### Table of density, lattice parameter b and volume per atom for crystals of space group C2/m that contain antimony

Using Quantum ESPRESSO with rev-vdW-DF2, density, lattice parameter b and volume per atom were calculated for 7 crystals of space group C2/m that contain antimony. The table gives the results.

```
crystal     density (g/cm³)  b (Å)  volume per atom (Å³)
CoAuSb4                 9.0  3.102                 22.91
PtSbSe3                 8.0  3.762                 23.09
Sb2TeSe2                6.0  4.153                 29.14
AlCuSb4Te8              6.4  4.240                 29.54
GeBiSbTe4               6.8  4.320                 31.80
BiSbTe2Se               6.9  4.280                 31.84
SnBiSbTe4               6.8  4.407                 33.34
```

Sorting by lattice parameter b puts the crystals roughly, but not strictly, in order of rising volume per atom. Not every pair fits. GeBiSbTe4 has 4.320 Å for the lattice parameter b and BiSbTe2Se has 4.280 Å, but the volume per atom of GeBiSbTe4 (31.80 Å³) is smaller than that of BiSbTe2Se (31.84 Å³).